We calculate the surface energy and mean nearest-neighbour distance of 11 films that contain silicon with PET-OMat-S, running UPET 0.3.1, and collect the results in this table.

```
crystal          crystal structure    film  surface energy (J/m²)  mean nearest-neighbour distance (Å)
Si3Ge4C(11-20)                 R3m   9.4 Å                    0.5                               2.2241
NiPtSi2(110)                  P4mm   9.2 Å                    0.7                               2.3591
SrSi(100)                     Cmcm   9.6 Å                    0.7                               2.8306
ZrSiC2(10-10)               P6_3mc  11.4 Å                    0.7                               1.9479
SiGeO4(100)                P-42_1m   8.7 Å                    0.9                               1.7789
CaSiGe(11-20)                  R3m   7.8 Å                    0.9                               2.5951
HfIrSi2(100)                Pmn2_1   8.1 Å                    1.4                               2.5153
PdPtSi2(010)                Pmc2_1  18.2 Å                    1.8                               2.4275
CoNiSi(100)                 Pmn2_1   3.7 Å                    2.1                               2.3486
HfSi(001)                     Pnma  10.5 Å                    2.2                               2.5682
Ti2CoNiSi2(100)             Pmn2_1   5.5 Å                    2.4                               2.3783
```

The surface energy varies without any clear dependence on the mean nearest-neighbour distance. The table's largest mean nearest-neighbour distance belongs to SrSi(100) (2.8306 Å), its smallest to SiGeO4(100) (1.7789 Å).